The table lists the elastic constant C13, bulk modulus, formation energy and Poisson's ratio of 20 crystals that contain sulfur, calculated with PET-OMAD-S in UPET.

```
crystal     structure  C13 (GPa)  bulk modulus (GPa)  formation energy (eV/atom)  Poisson's ratio
AlInS3       P6_3/mmc         48               82.41                     -0.7656            0.337
ZnHgSeS           R3m         42               59.35                     -0.4336            0.342
Zn5CdTe3S3       P3m1         34               55.13                     -0.5087            0.315
Mg5TeS4          I4/m         33               65.11                     -1.3055            0.223
LuCuS2           P3m1         57               78.19                     -1.3033            0.384
Mg6Te2SeS3       P31m         33               44.14                     -1.1531            0.374
CdBi2S4         I-42d         37               49.69                     -0.4104            0.324
Zn2CdTeS2        P3m1         39               59.11                     -0.5708            0.331
CuAgHgSnS4        I-4         58               64.65                     -0.2907            0.386
AuSbS2           R-3m         72               90.39                     -0.0553            0.445
Zn2Hg2SeS3       P3m1         45               61.24                     -0.4454            0.346
Cd8TeSe3S4       P3m1         39               52.96                     -0.5578            0.371
GaIn2S3         P-3m1         42               52.62                     -0.4526            0.329
Y2CdS4          I-42d         34               41.51                     -1.6667            0.245
Hg4PbSe2S3       I4mm         44               62.04                     -0.1397            0.344
La3TeS2        I4/mmm          8               58.54                     -1.7734            0.374
Ca2CdSnS4      P4/mmm         27               62.65                     -1.3547            0.278
MgBeCdS3         P3m1         45               63.92                     -0.9471            0.358
MgCd3Se2S2       P3m1         39               53.19                     -0.7561            0.381
RbLaS2           R-3m         16               32.70                     -1.7865            0.267
```

AuSbS2 has the highest elastic constant C13 in the table (72 GPa), and La3TeS2 the lowest elastic constant C13 (8 GPa). Crystals with a higher formation energy tend to have a higher elastic constant C13. CdBi2S4 and LuCuS2 depart from this tendency. CdBi2S4 has the higher formation energy (-0.4104 eV/atom against -1.3033 eV/atom), yet its elastic constant C13 (37 GPa) is lower than that of LuCuS2 (57 GPa). The 6 crystals that contain tellurium have a mean elastic constant C13 of 31 GPa, the others one of 43 GPa.